**Computed values of maximum zone-centre phonon frequency without LO shift, minimum optical phonon frequency, Fermi velocity and mean nearest-neighbour distance, crystals of two elements**

This table holds the calculated maximum zone-centre phonon frequency without LO shift, minimum optical phonon frequency, Fermi velocity and mean nearest-neighbour distance of 14 crystals of two elements. The calculations were done in CP2K 2026.2 at the PBE level.

```
crystal  structure  max. phonon at Γ, no LO shift (cm⁻¹)  min. optical phonon at Γ (cm⁻¹)  mean Fermi velocity (×10⁵ m/s)  mean nearest-neighbour distance (Å)
IrRu        P4/mmm                                 170.5                            147.3                           6.743                                2.709
RhTe2    CdI2 type                                 179.7                            108.4                           5.467                                2.697
ZnAg3         Cmmm                                 182.6                            -44.3                          10.632                                2.884
TaRe          Cmmm                                 200.4                            137.1                           6.725                                2.739
CoMo        P4/mmm                                 229.8                            172.1                           5.193                                2.633
CuMo        P4/mmm                                 242.5                            153.5                           5.628                                2.597
ReGe2       I4/mmm                                 252.6                            142.2                           5.664                                2.710
LiBi        P4/mmm                                 259.7                            180.9                          13.914                                3.190
Al2Cu       I4/mmm                                 269.8                            161.2                          11.544                                2.642
AlRe2       I4/mmm                                 339.6                            203.3                           4.728                                2.641
NbP      NiAs type                                 382.4                            151.9                           3.667                                2.545
NbSi          Cmmm                                 396.2                            -74.8                           7.329                                2.602
TaC        WC type                                 496.4                            488.8                           3.663                                2.269
CrC        WC type                                 609.0                            540.5                           3.550                                2.039
```

- The maximum zone-centre phonon frequency without LO shift is highest for CrC (609.0 cm⁻¹) and lowest for IrRu (170.5 cm⁻¹).
- On the whole, a higher maximum zone-centre phonon frequency without LO shift tends to come with a smaller mean nearest-neighbour distance.
- LiBi and RhTe2 go against this tendency. With a maximum zone-centre phonon frequency without LO shift of 259.7 cm⁻¹, LiBi is above RhTe2 (179.7 cm⁻¹), while the mean nearest-neighbour distance of LiBi, 3.190 Å, is larger than that of RhTe2, 2.697 Å.
- Al2Cu and CuMo form a further exception: Al2Cu has the higher maximum zone-centre phonon frequency without LO shift of the two (269.8 cm⁻¹ against 242.5 cm⁻¹), but its mean nearest-neighbour distance is larger than that of CuMo (2.642 Å against 2.597 Å).

A negative number in the phonon table stands for an imaginary frequency. It tells us that the structure is not stable in this form.